This table lists the maximum atomic spin moment, formation energy and density of states near the Fermi level of 8 crystals of four elements, calculated with PBEsol in Quantum ESPRESSO. Unlike the other columns, the mean atomic mass is simply worked out from each formula.

| crystal | structure | mean atomic mass (u) | max. spin moment of an atom (μB) | formation energy (eV/atom) | DOS within 0.2 eV of the Fermi level (states/eV per atom) |
|---|---|---|---|---|---|
| Ba2CuI2Cl4 | I4/mmm | 81.5 | 0.046 | -1.67 | 0.240 |
| La2AlRuO6 | I4/m | 50.2 | 0.541 | -2.77 | 0.432 |
| Zr2HfVN4 | Pmm2 | 58.5 | 0.892 | -1.71 | 0.447 |
| Mg2Fe3Co3C2 | P4mm | 41.7 | 1.364 | -0.05 | 0.703 |
| Nb2CrCN2 | Imm2 | 46.3 | 1.660 | -0.80 | 0.458 |
| Fe2Co2Ni3Pd | Pmm2 | 64.0 | 2.932 | -0.04 | 0.728 |
| FeCoCuPd | Pmmm | 71.2 | 2.952 | 0.05 | 0.812 |
| Mn2CuAgAs2 | P-4m2 | 71.9 | 3.136 | 0.11 | 0.572 |

At 3.136 μB, the maximum atomic spin moment of Mn2CuAgAs2 is the largest maximum atomic spin moment here. The smallest maximum atomic spin moment is that of Ba2CuI2Cl4, at 0.046 μB. In most cases, the crystals with a larger maximum atomic spin moment also show a higher formation energy. La2AlRuO6 and Ba2CuI2Cl4 go against the trend. With 0.541 μB against 0.046 μB, La2AlRuO6 has the larger maximum atomic spin moment, yet its formation energy of -2.77 eV/atom is lower than the -1.67 eV/atom of Ba2CuI2Cl4. For the 3 crystals that contain iron, the mean maximum atomic spin moment comes to 2.416 μB. The remaining crystals average 1.255 μB.